## Numerical experiment: Young's modulus, elastic constant C13 and elastic constant C44 of crystals of space group P-3m1

In this experiment 16 crystals of space group P-3m1 were calculated with SevenNet-0+D3(BJ) in SevenNet 0.13.0, and their Young's modulus, elastic constant C13 and elastic constant C44 are set out below.

| crystal | Young's modulus (GPa) | C13 (GPa) | C44 (GPa) |
|---|---|---|---|
| Ba3ZrHf2O9 | 245.0 | 105.8 | 105 |
| YScAl2O6 | 225.1 | 144.6 | 129 |
| LuGa2InO6 | 180.5 | 131.4 | 88 |
| AlGa2InO6 | 176.9 | 123.3 | 92 |
| YGa2InO6 | 167.9 | 130.8 | 85 |
| LaYAl2O6 | 143.5 | 145.9 | 108 |
| BaSr2MgGe2O8 | 134.4 | 48.4 | 46 |
| AlInCu2O4 | 102.8 | 110.8 | 14 |
| Ca2HN | 77.3 | 17.0 | 20 |
| Zr2TiVS8 | 57.6 | 13.9 | 11 |
| K3NaS2O8 | 52.8 | 15.3 | 18 |
| MgB2F8 | 48.0 | 18.0 | 24 |
| K3NaSe2O8 | 47.1 | 14.8 | 15 |
| In2SeS | 37.2 | 16.9 | 8 |
| In2TeSe | 19.8 | 15.2 | 2 |
| Cs4TaBiF12 | 14.3 | 9.0 | 5 |

The Young's modulus ranges from 14.3 GPa for Cs4TaBiF12 to 245.0 GPa for Ba3ZrHf2O9. The Young's modulus and the elastic constant C44 broadly go together: crystals whose Young's modulus is higher mostly have a higher elastic constant C44. AlInCu2O4 and MgB2F8 do not fit the pattern. With 102.8 GPa, AlInCu2O4 has a higher Young's modulus than MgB2F8 with 48.0 GPa, yet the elastic constant C44 of AlInCu2O4 (14 GPa) is lower than that of MgB2F8 (24 GPa). A mean Young's modulus of 147.6 GPa is found for the 10 crystals that contain oxygen, and of 42.4 GPa for the rest.